# Computed elastic constant C44, shear modulus and elastic constant C11 for a set of crystals of space group P3m1 that contain sulfur

The table contains 8 crystals of space group P3m1 that contain sulfur. For each crystal it shows the elastic constant C44, shear modulus and elastic constant C11, calculated with PBE+D3(BJ) in VASP.

| crystal | C44 (GPa) | shear modulus (GPa) | C11 (GPa) |
|---|---|---|---|
| W2Mo2SeS7 | 21.7 | 47.2 | 236.6 |
| Hf3Se5S | 13.7 | 27.3 | 125.8 |
| Sn3SeS5 | 11.2 | 22.6 | 121.6 |
| Re2Se3S | 21.1 | 33.0 | 120.2 |
| GeSnSe2S2 | 10.7 | 20.1 | 112.9 |
| ZnHgS2 | 18.3 | 20.8 | 86.0 |
| Sn2TeSeS2 | 12.7 | 16.0 | 82.9 |
| GaTlSeS | 11.3 | 16.4 | 69.5 |

The highest elastic constant C44 in the table belongs to W2Mo2SeS7 (21.7 GPa), and the lowest to GeSnSe2S2 (10.7 GPa). In general, the elastic constant C44 is higher where the shear modulus is higher, although there are exceptions. The tendency does not hold for Sn3SeS5 and Sn2TeSeS2. For Sn3SeS5, the shear modulus is 22.6 GPa and the elastic constant C44 is 11.2 GPa. For Sn2TeSeS2, they are 16.0 GPa and 12.7 GPa. So Sn3SeS5 has the higher shear modulus but the lower elastic constant C44. Split the table in two groups. The 3 crystals that contain tin have a mean elastic constant C44 of 11.5 GPa, and all others have a mean of 17.2 GPa.